For 7 crystals of space group P2 that contain nitrogen, the lattice parameter c and lattice parameter b were calculated with PBEsol. The calculations were run in VASP 6.6.1, and the results are collected in the table below.

```
crystal       c (Å)  b (Å)
Hf2Ti2CN     5.4900  6.105
AlGa2InP2N2  5.0841  5.039
Sc6AlInN8    5.4630  6.309
Sc5AlIn2N8   5.4934  6.305
Hf2N2O       7.9535  5.397
HfTiTaNbN4   5.3724  6.183
Ta3Mo3C4N2   6.3847  5.068
```

Knowing the lattice parameter c of a crystal in this table says little about its lattice parameter b. The lattice parameter b ranges from 5.039 Å for AlGa2InP2N2 to 6.309 Å for Sc6AlInN8. Not all of these crystals are necessarily possible to make. Calculations of this kind cannot show this, and some crystals exist only on paper.